Maximum atomic spin moments of crystals of space group R3

Below are maximum atomic spin moments for 8 crystals of space group R3. These are calculated values, obtained with LDA in SIESTA 5.4.2. Before these calculations, all structures had been relaxed with PBEsol. The atomic mass column is taken from the formula. It was not calculated.

```
crystal,mean atomic mass (u),max. spin moment of an atom (μB)
TiIn3O6,48.8,0.0
MnCo3Si4,43.0,0.0
MnFeCo6Si8,43.1,0.3
FeCo3Si4,43.1,0.3
CrIr3Si4,92.6,0.4
V3MoO6,34.5,1.2
InFe3O6,37.8,3.8
Ti2MnPbO6,45.4,4.5
```

In this table the mean atomic mass and the maximum atomic spin moment show no clear relation. Splitting the table, the 4 crystals that contain oxygen average 2.4 μB in maximum atomic spin moment. The others average 0.2 μB.